Calculated elastic constant C44, minimum optical phonon frequency, elastic constant C13 and bulk modulus of crystals of two elements

The table below lists the elastic constant C44, minimum optical phonon frequency, elastic constant C13 and bulk modulus of 10 crystals of two elements, calculated with PET-OMAD-S in UPET 0.3.1.

| crystal | structure | C44 (GPa) | min. optical phonon at Γ (cm⁻¹) | C13 (GPa) | bulk modulus (GPa) |
|---|---|---|---|---|---|
| Na2Tl | P6/mmm | 4.0 | -46 | 5.71 | 17 |
| Ba3Si2 | P4_32_12 | 20.6 | 32 | 22.19 | 31 |
| PtPb | NiAs type | 33.1 | 71 | 74.12 | 98 |
| Ti2Ir | I4/mcm | 32.2 | 77 | 96.67 | 142 |
| AgMo | P4/nmm | 47.2 | 84 | 138.18 | 164 |
| NbPd3 | I4/mmm | 114.7 | 146 | 163.63 | 209 |
| Ta4B3 | R3m | 45.5 | 75 | 155.27 | 220 |
| Si3N4 | P6_3/m | 83.8 | 173 | 116.71 | 236 |
| TaC | P6_3/mmc | 130.0 | 147 | 85.94 | 254 |
| NbRe2 | CdI2 type | 85.4 | 120 | 218.80 | 291 |

For bulk modulus, the extremes are NbRe2 with 291 GPa and Na2Tl with 17 GPa. There is a tendency for the elastic constant C44 to be higher where the bulk modulus is higher. This does not hold for Si3N4 and NbPd3. The bulk modulus of Si3N4 is higher (236 GPa against 209 GPa), while its elastic constant C44 is lower (83.8 GPa against 114.7 GPa). A negative value in the frequency columns marks an imaginary frequency. Such a value shows that the structure, in this form, is not stable.